For 9 point defects in crystals that contain tin, the density of states near the Fermi level, distance to the site's neighbours and change in volume per atom were calculated with PBE+D3(BJ) in VASP. The results follow.

```
crystal     crystal structure                      defect  DOS within 0.4 eV of the Fermi level (states/eV per atom)  mean distance to neighbours (Å)  change in volume (%)
SnTeS                    P3m1  As-doped, cell of 24 atoms                                                      0.403                            2.776                  -1.4
Pt2SnSe6                P-3m1  Sb-doped, cell of 36 atoms                                                      0.253                            2.642                   0.4
ReSnS4                  P-6m2  Cl-doped, cell of 24 atoms                                                      0.466                            2.683                   1.1
ZrSnTe4                 P-3m1                    6.25% Bi                                                      0.483                            3.079                  -0.7
TaSnSe4                 P-3m1  Nb-doped, cell of 24 atoms                                                      0.324                            2.644                  -0.1
W2SnS6                   P3m1  Se-doped, cell of 36 atoms                                                      0.091                            2.562                   0.5
Ge4Sn                    Imm2                    12.5% As                                                      0.199                            2.502                   1.5
NbSn3Se2S6              P-3m1  Br-doped, cell of 36 atoms                                                      0.289                            2.868                   0.8
SnO                    P4/nmm                      25% In                                                      0.171                            2.274                  -3.8
```

The density of states near the Fermi level and the distance to the site's neighbours broadly increase together across the table. Compare Cl-doped ReSnS4 and Br-doped NbSn3Se2S6. The density of states near the Fermi level is higher for Cl-doped ReSnS4 (0.466 states/eV per atom) than for Br-doped NbSn3Se2S6 (0.289 states/eV per atom), while the distance to the site's neighbours is smaller for Cl-doped ReSnS4 (2.683 Å) than for Br-doped NbSn3Se2S6 (2.868 Å).